Using SIESTA, we computed the maximum atomic spin moment and gap between filled and empty levels of 9 point defects in crystals that contain silicon at the RPBE level. The results are listed in the table. The structures entering the calculations were taken from an earlier relaxation with PBEsol.

| crystal | crystal structure | defect | max. spin moment of an atom (μB) | gap between filled and empty levels (eV) |
|---|---|---|---|---|
| MgSiN2 | R3m | 7.14% C | 0.5 | 0.00 |
| Si4GeSnN8 | P1 | B-doped, cell of 28 atoms | 0.1 | 0.00 |
| Si3Ge3N8 | C2 | Sb-doped, cell of 28 atoms | 0.2 | 0.00 |
| La2SiO5 | P2_1/c | In-doped, cell of 32 atoms | 0.3 | 0.03 |
| SiO2 | C2 | Cu interstitial, cell of 37 atoms | 0.6 | 0.21 |
| Si3N4 | I-43d | Si-on-N antisite, cell of 28 atoms | 0.4 | 0.41 |
| ZrHfSi2O8 | I-4m2 | Sb-doped, cell of 36 atoms | 0.3 | 0.66 |
| Si2GeN4 | P2_1/m | C-doped, cell of 28 atoms | 0.7 | 0.67 |
| TiSi2O6 | C222 | Ta-doped, cell of 36 atoms | 0.8 | 0.79 |

A larger gap between filled and empty levels is, for most of the crystals, accompanied by a larger maximum atomic spin moment. For Sb-doped ZrHfSi2O8 and MgSiN2 with 7.14% C the trend is reversed: Sb-doped ZrHfSi2O8 has the larger gap between filled and empty levels of the two (0.66 eV against 0.00 eV), while its maximum atomic spin moment is smaller (0.3 μB against 0.5 μB). Although the gap between filled and empty levels is almost identical for Sb-doped ZrHfSi2O8 (0.66 eV) and C-doped Si2GeN4 (0.67 eV), the maximum atomic spin moment differs markedly, at 0.3 μB and 0.7 μB, respectively.